This entry gives Fermi velocities for 14 crystals that contain nitrogen. The values come from PBEsol calculations in Elk 10.4.9. Geometries were not relaxed here. They were taken from a relaxation with r2SCAN. Mean atomic mass does not depend on the calculations. The formula fixes it.

```
crystal          mean Fermi velocity (×10⁵ m/s)  mean atomic mass (u)
HfN (rock salt)                          10.914                    96
Ca2N (R-3m)                               4.627                    31
HfMoN2 (P-6m2)                            2.358                    76
ZrMoCN (P3m1)                             2.891                    53
In2SbN (P-4m2)                            4.664                    91
ZrMoN2 (R-3m)                             4.906                    54
ZrTiCN (P4/mmm)                           6.121                    41
ZrMoN2 (P4/mmm)                           5.055                    54
Sr2N (R-3m)                               4.671                    63
MoSiN2 (P4/mmm)                           5.850                    38
NbN (rock salt)                           8.778                    53
ZrN (NiAs type)                           5.766                    53
TiMoN2 (P-6m2)                            2.483                    43
Al2PN (P-3m1)                            10.025                    25
```

The mean atomic mass does not follow the Fermi velocity in any clear way in these data.